Here we give the density of states near the Fermi level, degree of spin polarisation near the Fermi level, maximum atomic spin moment and Fermi velocity for 6 crystals that contain aluminium. These are calculated values, obtained with PBEsol in GPAW 26.7.0.

| crystal | structure | DOS within 0.2 eV of the Fermi level (states/eV per atom) | degree of spin polarisation (%) | max. spin moment of an atom (μB) | mean Fermi velocity (×10⁵ m/s) |
|---|---|---|---|---|---|
| Al2CoCu | P4mm | 0.4 | 1.69 | 0.67 | 4.568 |
| AlCo2Ni | Pmmm | 1.2 | 67.07 | 1.07 | 2.044 |
| AlCo2Pt | I4/mmm | 1.1 | 59.24 | 1.31 | 2.482 |
| AlCoPt | half-Heusler | 1.3 | 69.87 | 1.67 | 2.237 |
| AlFe2Cu | Pmmm | 0.6 | 29.43 | 2.15 | 3.698 |
| MnAlNi2 | Heusler | 0.7 | 32.81 | 3.17 | 4.209 |

Of all the crystals in the table, AlCoPt has the highest density of states near the Fermi level (1.3 states/eV per atom) and Al2CoCu has the lowest density of states near the Fermi level (0.4 states/eV per atom). The density of states near the Fermi level and the degree of spin polarisation near the Fermi level put the crystals in identical order, with no exception.